The table lists the defect formation energy, outward shift of the neighbours and maximum shift of a host atom of 13 point defects in crystals that contain tantalum, calculated with MACE-MPA-0 in MACE.

| crystal | crystal structure | defect | defect formation energy (eV) | mean outward shift of neighbours (Å) | max. shift of a host atom (Å) |
|---|---|---|---|---|---|
| Li2TaNbO6 | R3 | Nb vacancy, cell of 39 atoms | 13.9 | 0.5 | 0.922 |
| ScTaPb2O6 | Amm2 | O vacancy (next to 1 Ta), cell of 29 atoms | 5.3 | 0.3 | 0.745 |
| Ta2NbVC4 | Pmm2 | V vacancy, cell of 31 atoms | 4.0 | 0.1 | 0.108 |
| TaCu3Se4 | P-43m | Cu-on-Ta antisite, cell of 32 atoms | 3.8 | 0.0 | 0.043 |
| TiTaAl6 | Cmmm | Al vacancy (site 1 of 3), cell of 31 atoms | 2.0 | 0.0 | 0.041 |
| HfTaTe2S2 | – | Te vacancy, sheet, cell of 35 atoms | 1.8 | 0.4 | 0.495 |
| TiTaSi2 | Immm | Ta-on-Ti antisite, +1% biaxial strain in the (010) plane, cell of 32 atoms | 0.7 | 0.0 | 0.095 |
| TaAlCu | Amm2 | Cu-on-Al antisite (next to 4 Al, 2 Cu and 6 Ta), cell of 36 atoms | 0.6 | 0.0 | 0.110 |
| Ta3Sn | Pm-3n | Ta-on-Sn antisite, cell of 32 atoms | 0.3 | 0.0 | 0.035 |
| TaNbP2 | Imm2 | Ta-on-Nb antisite, cell of 36 atoms | 0.2 | 0.0 | 0.013 |
| TaS2 | – | Ta vacancy, sheet, cell of 35 atoms | 0.2 | 0.0 | 0.164 |
| TaNbC2 | P-6m2 | Nb-on-Ta antisite, cell of 32 atoms | 0.1 | 0.0 | 0.027 |
| Ba2ScTaO6 | P4/mmm | Sc-on-Ba antisite, cell of 30 atoms | −0.1 | −0.1 | 0.355 |

A general tendency is seen: as the defect formation energy becomes higher, the outward shift of the neighbours mostly becomes larger too. An exception is seen for the V vacancy in Ta2NbVC4 and the Te vacancy in HfTaTe2S2: the V vacancy in Ta2NbVC4 has the higher defect formation energy of the two (4.0 eV against 1.8 eV), yet its outward shift of the neighbours is smaller (0.1 Å against 0.4 Å).

The energies listed are for neutral defects, with the pure elements as the source and sink of atoms.